### Crystals of space group Cmcm and their calculated shear modulus and minimum optical phonon frequency

We calculate the shear modulus and minimum optical phonon frequency of 9 crystals of space group Cmcm with PBEsol, using the unnamed plane-wave code, and collect the values in the table below.

| crystal | shear modulus (GPa) | min. optical phonon at Γ (cm⁻¹) |
|---|---|---|
| Ni2W | 106.7 | 129.57 |
| Ti3Ru | 60.1 | 123.76 |
| ThAl | 34.0 | 79.97 |
| ZrSn2 | 53.1 | 72.82 |
| BaMgSO | 35.2 | 56.48 |
| InCl | 8.5 | 24.16 |
| InI | 11.2 | 23.57 |
| InBr | 9.6 | 23.09 |
| CsAg2I3 | 5.4 | 16.77 |

On the whole, the minimum optical phonon frequency rises with the shear modulus, with some exceptions. An exception is ZrSn2: its shear modulus of 53.1 GPa is higher than that of ThAl (34.0 GPa), while its minimum optical phonon frequency of 72.82 cm⁻¹ is lower than that of ThAl (79.97 cm⁻¹). Of the crystals in the table, 3 contain indium. Their mean minimum optical phonon frequency is 23.61 cm⁻¹, that of the others 79.89 cm⁻¹. Along InCl 24.16 cm⁻¹, InBr 23.09 cm⁻¹, InI 23.57 cm⁻¹, where one element moves down its group of the periodic table, the minimum optical phonon frequency goes up at some steps and down at others.